This table collects calculated effective hole mass, effective electron mass and mean nearest-neighbour distance for 8 crystals of space group Cm that contain phosphorus, obtained with r2SCAN in VASP.

```
crystal        hole mass (mₑ)  electron mass (mₑ)  mean nearest-neighbour distance (Å)
Ga6SbAs2P3               0.18               0.084                                 2.40
AlInAsP                  0.29               0.151                                 2.44
AlGa2In2As3P2            0.18               0.082                                 2.44
AlGa2In2As4P             0.32               0.066                                 2.46
In5As2P3                 0.12               0.045                                 2.57
Ga2AsP                   0.20               0.110                                 2.39
AlIn6As6P                0.09               0.037                                 2.57
AlIn3BP5                 0.24               0.345                                 2.27
```

Crystals with a larger mean nearest-neighbour distance tend to have a smaller effective electron mass. AlInAsP has a larger mean nearest-neighbour distance than Ga6SbAs2P3, 2.44 Å against 2.40 Å. Its effective electron mass is nevertheless larger, 0.151 mₑ against 0.084 mₑ.